## Films with (001) faces: surface energy and mean nearest-neighbour distance

The surface energy and mean nearest-neighbour distance of 12 films with (001) faces were calculated with MACE-MPA-0 in MACE and are tabulated below.

```
crystal,crystal structure,film,surface energy (J/m²),mean nearest-neighbour distance (Å)
SnSiO4(001),P2_1,9.4 Å,0.333,1.6991
Ti2O3(001),Pnma,4.1 Å,1.402,1.9085
In2O3(001),C2/m,19.8 Å,0.771,2.1424
CoNiSi2(001),P2_1,8.8 Å,1.465,2.3209
RuGe(001),P2_13,4.8 Å,1.475,2.4636
CoPd(001),C2/m,8.7 Å,1.705,2.5098
W3Si4Ge2(001),C2/m,9.0 Å,2.556,2.5432
Cu(001),fcc,5.4 Å,1.412,2.5441
Ni3CuSn2(001),Immm,19.1 Å,0.826,2.5540
LiAlSi(001),P4/nmm,19.9 Å,0.449,2.5946
Ta3Si4Ge2(001),C2,20.0 Å,1.610,2.6115
AuSn4(001),Ccce,13.1 Å,0.385,2.8370
```

The surface energy ranges from 0.333 J/m² for SnSiO4(001) to 2.556 J/m² for W3Si4Ge2(001). No consistent connection between mean nearest-neighbour distance and surface energy appears in the table. The mean nearest-neighbour distance of W3Si4Ge2(001) (2.5432 Å) is close to that of Cu(001) (2.5441 Å), while the surface energy is 2.556 J/m² and 1.412 J/m² respectively. The mean surface energy is 0.515 J/m² for the 3 crystals that contain tin and 1.427 J/m² for the remainder.